### Calculated density of states near the Fermi level, work function and surface energy of films with (001) faces that contain tungsten

Calculations with PBE in Quantum ESPRESSO 7.5 supplied the density of states near the Fermi level, work function and surface energy shown below for 13 films with (001) faces that contain tungsten.

| crystal | crystal structure | film | DOS within 0.2 eV of the Fermi level (states/eV per atom) | work function (eV) | surface energy (J/m²) |
|---|---|---|---|---|---|
| WSi2(001) | I4/mmm | 11.8 Å | 0.51 | 4.5 | 2.50 |
| VW2Si6(001) | Fmmm | 6.8 Å | 0.74 | 4.4 | 2.24 |
| GaW4S8(001) | F-43m | 4.9 Å | 0.40 | 4.4 | 0.43 |
| TiWO4(001) | P2_1/c | 7.5 Å | 0.42 | 4.2 | 1.14 |
| WO2(001) | P4_2/mnm | 6.8 Å | 0.17 | 4.1 | 1.57 |
| W3Mo4(001) | C2/m | 15.7 Å | 0.73 | 3.8 | 3.17 |
| WMo6(001) | C2/m | 10.4 Å | 0.93 | 3.8 | 3.13 |
| WMo2(001) | Fmmm | 6.7 Å | 0.99 | 4.6 | 2.94 |
| W(001) | bcc | 9.6 Å | 0.98 | 4.2 | 4.02 |
| PtW(001) | Pmma | 15.0 Å | 0.76 | 5.1 | 2.22 |
| CoWP(001) | Pnma | 13.5 Å | 0.68 | 4.4 | 2.43 |
| TiW2(001) | C2/m | 9.0 Å | 0.99 | 3.3 | 2.77 |
| PdWSi(001) | Pnma | 11.2 Å | 0.54 | 4.6 | 1.72 |

The 3 crystals that contain molybdenum have a mean density of states near the Fermi level of 0.88 states/eV per atom, against 0.62 states/eV per atom for the others. Crystals with a higher surface energy tend to have a higher density of states near the Fermi level as well, although the relation is not strict. Compared with PtW(001), WSi2(001) has the higher surface energy (2.50 J/m² against 2.22 J/m²) and yet the lower density of states near the Fermi level (0.51 states/eV per atom against 0.76 states/eV per atom).